## Volume per atom and effective electron mass of crystals that contain mercury

Calculated volume per atom and effective electron mass of 10 crystals that contain mercury (PBE, the unnamed code). Mean atomic masses follow from the formulas, not from the calculations.

| crystal | mean atomic mass (u) | volume per atom (Å³) | electron mass (mₑ) |
|---|---|---|---|
| Sc2HgS4 (P-42m) | 60 | 27.07 | 0.282 |
| ZnHgSiS4 (I-4) | 60 | 23.39 | 0.231 |
| Zn2CdHgS4 (P3m1) | 72 | 23.18 | 0.105 |
| In2HgS4 (P-42m) | 80 | 27.02 | 0.157 |
| SrHgO2 (Pnma) | 80 | 16.38 | 0.324 |
| Zn3Cd8HgSe10S2 (P1) | 90 | 27.55 | 0.061 |
| MgZn3Cd2Hg2Se8 (Cm) | 92 | 27.14 | 0.051 |
| ZnCd4HgSe5S (P1) | 95 | 28.13 | 0.045 |
| Zn3HgTe2SeS (Cm) | 95 | 27.18 | 0.049 |
| Zn3CdHgPbSe6 (Cm) | 99 | 27.10 | 0.292 |

- ZnCd4HgSe5S has the largest volume per atom (28.13 Å³), SrHgO2 the smallest volume per atom (16.38 Å³).
- Crystals with a larger effective electron mass mostly have a smaller volume per atom.
- The trend does not hold for Zn3CdHgPbSe6 and Zn2CdHgS4. Zn3CdHgPbSe6 has the larger effective electron mass, 0.292 mₑ against 0.105 mₑ, but its volume per atom is larger, 27.10 Å³ against 23.18 Å³.
- The 5 crystals that contain selenium have a mean volume per atom of 27.42 Å³, the others one of 23.41 Å³.